## Crystals of space group P4/mmm, density, minimum optical phonon frequency, Fermi velocity and formation energy

Here are 9 crystals of space group P4/mmm. Their density, minimum optical phonon frequency, Fermi velocity and formation energy were calculated with HSE06 in the unnamed code.

```
crystal,density (g/cm³),min. optical phonon at Γ (cm⁻¹),mean Fermi velocity (×10⁵ m/s),formation energy (eV/atom)
InAg2Au,11.809,71.8,14.262,-0.132
InCu2Au,11.629,59.2,13.184,-0.117
TaAlCu2,9.941,133.2,7.115,-0.088
Ti2InW,9.470,122.2,4.630,-0.208
Ti2CuW,9.298,139.5,4.290,-0.003
V3Mo,7.607,211.0,4.816,-0.064
NbV3,7.135,-34.3,4.448,0.079
Ti2CuMo,6.979,106.9,4.327,-0.096
La2CdCu,6.814,72.3,3.677,-0.254
```

Here the formation energy and the minimum optical phonon frequency look unrelated. The minimum optical phonon frequency ranges from -34.3 cm⁻¹ for NbV3 to 211.0 cm⁻¹ for V3Mo.

Where the table lists a negative frequency, read it as imaginary. The structure is then not stable in this form.